# Calculated elastic constant C13, density and elastic constant C33 of crystals of space group P-4m2

UPET calculations with PET-MAD-S 1.6 gave the elastic constant C13, density and elastic constant C33 of the 19 crystals of space group P-4m2 in the table. The mean atomic mass is not a calculated result but follows from the formula.

```
crystal,C13 (GPa),density (g/cm³),C33 (GPa),mean atomic mass (u)
Co2NF,173.0,6.423,378,38
ScAlN2,139.9,3.355,228,25
Co2BrN,69.8,6.332,194,53
ScAlP2,62.3,2.382,119,33
Y2CuAuSb4,59.6,8.140,78,116
AlGa3P4,56.8,3.681,123,45
ScAlAs2,53.1,3.590,100,55
Zr2AlSb3,51.0,6.963,163,96
Ga3AlAs4,46.4,4.867,101,67
Al3BSb4,43.0,4.543,101,72
Ga3AgAs2Te2,40.5,5.632,83,90
Zn6Te5S,39.8,5.464,72,89
Al3InSb4,37.8,4.599,70,85
GePb3,30.8,7.867,51,174
CsTiCuN2,29.9,5.067,115,54
KTiCuN2,27.9,3.706,110,36
KLiPbN2,25.6,5.000,76,56
RbMgInP2,14.2,3.097,51,57
CsYCdN2,12.1,4.824,58,72
```

The elastic constant C13 is highest for Co2NF (173.0 GPa) and lowest for CsYCdN2 (12.1 GPa). In this table, a higher elastic constant C13 usually comes with a higher elastic constant C33. The tendency fails for Y2CuAuSb4 compared with CsTiCuN2. Its elastic constant C13 is higher (59.6 GPa against 29.9 GPa), but its elastic constant C33 is lower (78 GPa against 115 GPa). The same deviation occurs for Ga3AgAs2Te2 and KTiCuN2. With 40.5 GPa against 27.9 GPa, Ga3AgAs2Te2 has the higher elastic constant C13, yet its elastic constant C33 of 83 GPa is lower than the 110 GPa of KTiCuN2. Going down the group in ScAlN2 139.9 GPa, ScAlP2 62.3 GPa, ScAlAs2 53.1 GPa, each substitution decreases the elastic constant C13.